**Density, formation energy and volume per atom across crystals of three elements**

For 12 crystals of three elements, the table gives the density, formation energy and volume per atom as calculated with RPBE in SIESTA.

```
crystal   structure  density (g/cm³)  formation energy (eV/atom)  volume per atom (Å³)
VW2N3         P-6m2             12.7                      -0.509                 10.00
TiMoN2     P6_3/mmc              7.1                      -0.972                 10.10
RhIrO4         Cmmm              9.1                      -0.720                 10.97
TiWO4          Pnc2              7.3                      -2.258                 11.22
HfSi3C4         R3m              5.3                      -0.100                 12.08
ZrTi7N4        Amm2              5.1                      -1.306                 13.20
NiPtSi         Amm2             11.5                      -0.560                 13.58
B2SbP          P3m1              4.7                       0.153                 15.40
Al2PN          P3m1              2.6                      -0.684                 15.56
ZrTi3Si4         Pm              4.5                      -0.777                 16.01
CaLiZn2       F-43m              3.9                      -0.110                 18.96
La4As3N       Pm-3m              5.8                      -1.293                 28.21
```

The volume per atom mostly decreases as the density increases: a higher density usually comes with a smaller volume per atom. The tendency does not hold for NiPtSi and TiMoN2. With a density of 11.5 g/cm³, NiPtSi exceeds TiMoN2 (7.1 g/cm³) in this respect, but its volume per atom of 13.58 Å³ is larger than that of TiMoN2, which is 10.10 Å³. Although NiPtSi has the larger volume per atom, it is the denser of the two because its atoms are heavier on average, with a mean atomic mass of 93.95 u against 42.96 u for TiMoN2. Since density is the mean atomic mass divided by the volume per atom, this difference in mass accounts for the result. The volume per atom ranges from 10.00 Å³ for VW2N3 to 28.21 Å³ for La4As3N.